Calculated Debye temperature, longitudinal speed of sound and Poisson's ratio of crystals that contain ruthenium

In the table, 13 crystals that contain ruthenium are listed together with their Debye temperature, longitudinal speed of sound and Poisson's ratio, obtained from MACE-MPA-0 calculations performed in MACE.

| crystal | structure | elastic Debye temperature (K) | longitudinal speed of sound (km/s) | Poisson's ratio |
|---|---|---|---|---|
| Rh2Ru | Immm | 521.2 | 6.7 | 0.2648 |
| TiAl3Ru4 | Im-3m | 520.9 | 6.6 | 0.2481 |
| MnRu3 | Pmmm | 516.1 | 6.4 | 0.2462 |
| CoIrRu2 | P-6m2 | 491.1 | 6.3 | 0.2697 |
| CoRu2W | P4/mmm | 466.7 | 6.1 | 0.2891 |
| TaNb2CoRu8 | Cm | 403.8 | 5.8 | 0.3249 |
| LiRu2W | Heusler | 395.1 | 5.6 | 0.3237 |
| NiRu2Si2Ge | P4/mmm | 388.0 | 6.1 | 0.3779 |
| CoNi2RuGe4 | Pm | 366.0 | 5.1 | 0.3116 |
| Ta2Al5Ru | P4/mmm | 364.8 | 5.6 | 0.3464 |
| AlRuBi2O6 | P4/mmm | 346.4 | 5.3 | 0.3749 |
| Sc3AuRu2 | P4/mmm | 326.8 | 4.8 | 0.3004 |
| Al6Pt5Ru | C2/m | 309.8 | 4.7 | 0.3555 |

A broad positive relation between longitudinal speed of sound and Debye temperature is observed: a higher longitudinal speed of sound mostly goes with a higher Debye temperature. Compare NiRu2Si2Ge and TaNb2CoRu8: the longitudinal speed of sound is higher for NiRu2Si2Ge (6.1 km/s against 5.8 km/s), whereas the Debye temperature of NiRu2Si2Ge is lower (388.0 K against 403.8 K). This does not follow the tendency. The lowest Debye temperature was calculated for Al6Pt5Ru, 309.8 K, whereas Rh2Ru reaches the highest Debye temperature in the set, 521.2 K.